The table lists the mean nearest-neighbour distance, density and formation energy of 6 crystals of three elements, which we calculate with PBE in GPAW. We take the mean atomic mass from the formula, not from the calculations.

```
crystal              mean atomic mass (u)  mean nearest-neighbour distance (Å)  density (g/cm³)  formation energy (eV/atom)
Hg4Te3Se (P3m1)                     158.0                                 2.82             7.44                       -0.20
NbMoTe3 (P2_1/m)                    114.3                                 2.72             7.92                       -0.27
NiAgSn2 (P-3m1)                     101.0                                 2.66             8.24                       -0.11
AlAg6Sb (Pmm2)                       99.5                                 2.90             8.91                       -0.01
SrIn2As2 (P6_3/mmc)                  93.4                                 2.83             5.30                       -0.62
Ta2Al9W (Fmmm)                       65.7                                 2.71             6.94                       -0.25
```

The formation energy is highest for AlAg6Sb, at -0.01 eV/atom, and lowest for SrIn2As2, at -0.62 eV/atom. In most cases, a higher density goes with a higher formation energy. The tendency does not hold for NbMoTe3 and Hg4Te3Se. Although NbMoTe3 has the higher density of the two, 7.92 g/cm³ against 7.44 g/cm³, its formation energy of -0.27 eV/atom is lower than the -0.20 eV/atom of Hg4Te3Se.